**Results for crystals that contain silver: density and formation energy**

Listed below are 11 crystals that contain silver with their density and formation energy. All values were calculated with PBE, using the unnamed plane-wave code.

| crystal | structure | density (g/cm³) | formation energy (eV/atom) |
|---|---|---|---|
| KAgO | R3m | 4.4 | -0.4425 |
| LiTi2Ag | P4mm | 5.0 | -0.0317 |
| Cd2AgCCl | P4/mmm | 6.7 | 0.2799 |
| CuAgO | Cmme | 6.6 | -0.2708 |
| LiZrNbAg | Pmm2 | 6.8 | 0.1882 |
| GaCoAgO3 | Pmn2_1 | 6.6 | -0.8456 |
| Ag2Au4Pd3Sb3 | P3m1 | 10.2 | 0.1308 |
| CoAgSi2 | Pmn2_1 | 6.1 | 0.0175 |
| NiAgAu2 | F-43m | 14.3 | 0.1270 |
| InAg2Sn | P-6m2 | 8.4 | 0.0588 |
| CuAg2AuSn2 | P-3m1 | 10.0 | 0.0900 |

The formation energy and the density broadly rise together in this table. One exception: Cd2AgCCl has a higher formation energy than NiAgAu2, 0.2799 eV/atom against 0.1270 eV/atom, but a lower density, 6.7 g/cm³ against 14.3 g/cm³. Among the crystals, the 3 that contain gold average 11.5 g/cm³ in density. The others average 6.3 g/cm³. Some of these crystals exist only on paper. Calculations of this sort do not show whether they can all be made.